Collected here are 15 crystals of space group P6/mmm together with their volume per atom, minimum optical phonon frequency, elastic constant C33 and shear modulus, as calculated in MACE with MACE-MPA-0.

| crystal | volume per atom (Å³) | min. optical phonon at Γ (cm⁻¹) | C33 (GPa) | shear modulus (GPa) |
|---|---|---|---|---|
| BaGe5 | 23.29 | 45.95 | 79 | 20.66 |
| VCo6Si6 | 11.60 | -39.50 | 402 | 98.88 |
| TaCo6Ge6 | 13.00 | -64.89 | 397 | 81.03 |
| GaCo3Ge2 | 13.93 | 118.62 | 324 | 84.75 |
| ScFe5 | 13.59 | 118.53 | 255 | 79.57 |
| CoNiSn2 | 17.10 | 64.47 | 234 | 61.12 |
| NbIr6Ge6 | 15.80 | -92.83 | 420 | 53.95 |
| CaZrNi6Si4 | 13.62 | 69.39 | 292 | 80.73 |
| TaCu2 | 13.89 | 86.66 | 307 | 67.34 |
| ScCo5 | 13.04 | 84.00 | 305 | 67.51 |
| NbCo6Ge6 | 13.13 | -38.96 | 369 | 77.04 |
| MgGa6Fe6 | 14.07 | 74.36 | 249 | 60.16 |
| CdCo6Ge6 | 13.43 | -47.84 | 352 | 58.32 |
| LaRu3As2 | 17.77 | 45.11 | 329 | 73.67 |
| NbRh6Ge6 | 15.60 | -102.74 | 386 | 66.45 |

The minimum optical phonon frequency and the elastic constant C33 largely run against each other: a higher minimum optical phonon frequency usually comes with a lower elastic constant C33. One exception is GaCo3Ge2, which has a higher minimum optical phonon frequency than BaGe5 (118.62 cm⁻¹ against 45.95 cm⁻¹) but a higher elastic constant C33 (324 GPa against 79 GPa). Along the series NbCo6Ge6 369 GPa, NbRh6Ge6 386 GPa, NbIr6Ge6 420 GPa, in which a single element moves down its group, the elastic constant C33 rises at each step. If we separate the 3 crystals that contain niobium from the rest, their mean elastic constant C33 is 392 GPa, compared with 294 GPa for the rest. For BaGe5 and LaRu3As2, the minimum optical phonon frequencies nearly agree at 45.95 cm⁻¹ and 45.11 cm⁻¹, while the elastic constants C33, 79 GPa and 329 GPa, are clearly apart. A negative frequency in this table does not describe a real vibration. It marks an imaginary frequency, which shows that the structure is not stable in this form.